The table lists the Young's modulus, mean nearest-neighbour distance, Poisson's ratio and Debye temperature of 12 crystals that contain lithium, calculated with r2SCAN in GPAW 26.7.0.

```
crystal        structure  Young's modulus (GPa)  mean nearest-neighbour distance (Å)  Poisson's ratio  elastic Debye temperature (K)
LiAlGe      half-Heusler                  131.1                                2.592            0.146                            521
LiZnP       half-Heusler                  133.7                                2.470            0.176                            516
Li2Ga2SiGe         P-4m2                  115.0                                2.556            0.189                            438
Ca2LiIn          Heusler                   53.0                                3.341            0.202                            295
NaLi3Br4           Pm-3m                   42.5                                2.818            0.232                            265
LiCoIrSi           F-43m                  310.2                                2.439            0.263                            503
LiLuRhSb           F-43m                  141.5                                2.835            0.282                            306
NaSrLiGeS4           I-4                   49.3                                2.429            0.296                            299
Li2AlPt            F-43m                  106.3                                2.612            0.302                            332
LiAg7              Fm-3m                   88.8                                2.888            0.339                            246
LiBr         zinc blende                   19.0                                2.543            0.348                            179
LiMgAl      half-Heusler                   16.4                                2.724            0.418                            237
```

The highest Young's modulus belongs to LiCoIrSi (310.2 GPa). The lowest belongs to LiMgAl (16.4 GPa). Crystals with a higher Debye temperature mostly have a higher Young's modulus as well. The tendency fails for LiAlGe and LiCoIrSi. Although LiAlGe has the higher Debye temperature, 521 K against 503 K, its Young's modulus of 131.1 GPa is lower than the 310.2 GPa of LiCoIrSi. Another case is Li2Ga2SiGe, whose Debye temperature (438 K) is higher than that of LiLuRhSb (306 K), while its Young's modulus (115.0 GPa) is lower than that of LiLuRhSb (141.5 GPa).

Calculations of this kind cannot tell whether each of these crystals can be prepared, and some of them exist only on paper.